A table of electron affinity and minimum direct gap for films with (010) faces that contain phosphorus

Each row of the table is one of 18 films with (010) faces that contain phosphorus, and the columns give the electron affinity and minimum direct gap. These numbers were not measured but calculated, with PBE0@PBE in GPAW. The crystal structures used here were relaxed beforehand with a different method, PBEsol.

| crystal | crystal structure | film | electron affinity (eV) | minimum direct gap (eV) |
|---|---|---|---|---|
| Al3AsP2(010) | Imm2 | 5.9 Å | 4.7 | 1.951 |
| Ga3InP4(010) | Cm | 5.9 Å | 4.4 | 2.020 |
| Al2GaIn3As3P3(010) | Cm | 6.1 Å | 4.2 | 1.964 |
| AlGaIn2As3P(010) | Cm | 6.2 Å | 4.2 | 1.914 |
| Al6SbAsP4(010) | Cm | 17.9 Å | 4.0 | 2.385 |
| AlInAsP(010) | Pm | 10.2 Å | 3.9 | 2.565 |
| Al6Sb3AsP2(010) | Cm | 18.6 Å | 3.8 | 2.168 |
| AlIn2SbP2(010) | Imm2 | 10.6 Å | 3.7 | 1.966 |
| AlGa2AsP2(010) | Cm | 7.8 Å | 3.6 | 2.766 |
| Ga3AsP2(010) | Cm | 17.5 Å | 3.6 | 2.748 |
| GaPN2O(010) | Cm | 8.8 Å | 3.4 | 5.247 |
| Ga3SbAsP(010) | Cm | 8.1 Å | 3.4 | 2.380 |
| GaIn2AsP2(010) | Imm2 | 8.2 Å | 3.4 | 2.386 |
| Al3GaP4(010) | Cm | 7.7 Å | 3.4 | 3.248 |
| GaIn2As2P(010) | Cm | 8.3 Å | 3.3 | 2.457 |
| Al4AsP3(010) | Cm | 3.9 Å | 3.2 | 3.719 |
| Al2In2As3P(010) | Cm | 4.1 Å | 3.1 | 3.271 |
| Ga5SbAs2P2(010) | Cm | 4.0 Å | 3.1 | 3.058 |

Comparing any two crystals in the table, the one with the larger minimum direct gap will usually have the smaller electron affinity. This is a general pattern rather than a rule without exceptions. AlInAsP(010) does not follow this pattern. Its minimum direct gap of 2.565 eV is larger than the 2.380 eV of Ga3SbAsP(010), yet its electron affinity, 3.9 eV, is larger than that of Ga3SbAsP(010) (3.4 eV). It is instructive to compare Al3AsP2(010) with AlIn2SbP2(010). Their minimum direct gap is almost the same (1.951 eV and 1.966 eV), yet the electron affinity is 4.7 eV for Al3AsP2(010) and 3.7 eV for AlIn2SbP2(010).